The table lists densities of states near the Fermi level for 7 crystals that contain ruthenium, calculated at the rSCAN level with GPAW. Before these calculations, each structure was relaxed with r2SCAN. Mean atomic masses are taken from the formulas rather than computed.

```
crystal              mean atomic mass (u)  DOS within 0.2 eV of the Fermi level (states/eV per atom)
HfNiRu2Si4 (Pm)                        69                                                       0.30
Al5Ni3CuRu (P4mm)                      48                                                       0.30
Al4Ni3Ru (P4/mmm)                      48                                                       0.34
Al4CuRu (I422)                         45                                                       0.46
RuAs (NiAs type)                       88                                                       0.67
RuAs (Pnma)                            88                                                       0.68
HfNbRu2Mo4 (P4/mmm)                   107                                                       1.03
```

Averaged over the 3 crystals that contain nickel, the density of states near the Fermi level is 0.31 states/eV per atom. The remaining crystals average 0.71 states/eV per atom. Where the density of states near the Fermi level is higher, the mean atomic mass is usually higher too. Counter to this, the mean atomic mass of Al4CuRu (45 u) is lower than that of HfNiRu2Si4 (69 u), although Al4CuRu has the higher density of states near the Fermi level (0.46 states/eV per atom against 0.30 states/eV per atom).